Calculated ionisation energy and electron affinity of films with (11-20) faces

The table below lists the ionisation energy and electron affinity of 15 films with (11-20) faces. All values were calculated with PBEsol in VASP 6.6.1.

```
crystal              crystal structure                    film  ionisation energy (eV)  electron affinity (eV)
YScIn2N4(11-20)                   R-3m                   6.7 Å                    4.06                     3.8
Gd2O3(11-20)                     P-3m1                   3.7 Å                    4.33                     1.9
Si(11-20)                     P6_3/mmc         7.6 Å, H-capped                    4.90                     3.3
ZnSiBiAs(11-20)                    R3m                   4.2 Å                    4.94                     4.2
HgSnN2(11-20)                      R3m                   5.4 Å                    5.11                     5.0
Al2InBP4(11-20)                   P3m1                   3.8 Å                    5.20                     3.9
CdSnAsP(11-20)                     R3m                   4.2 Å                    5.34                     4.2
CdHg2Se3(11-20)                   P3m1                   4.3 Å                    5.45                     4.1
Zn3Hg2TeS4(11-20)                    –  8 Å, Te at the surface                    5.52                     4.0
InAgSe2(11-20)                    P3m1                   8.6 Å                    5.54                     4.7
Zn3TeSeS(11-20)                   P3m1                   6.0 Å                    5.57                     3.7
Al5Ga2In3N10(11-20)                  –  8 Å, Ga at the surface                    5.64                     4.3
TaAgO3(11-20)                     R-3c                  11.0 Å                    5.68                     3.8
MgZn3O4(11-20)                     R3m                   4.8 Å                    5.72                     3.9
CaCdF4(11-20)                     R-3m                   7.6 Å                    7.00                     3.0
```

The ionisation energy does not follow the electron affinity in any clear way across this set. The ionisation energy ranges from 4.06 eV for YScIn2N4(11-20) to 7.00 eV for CaCdF4(11-20).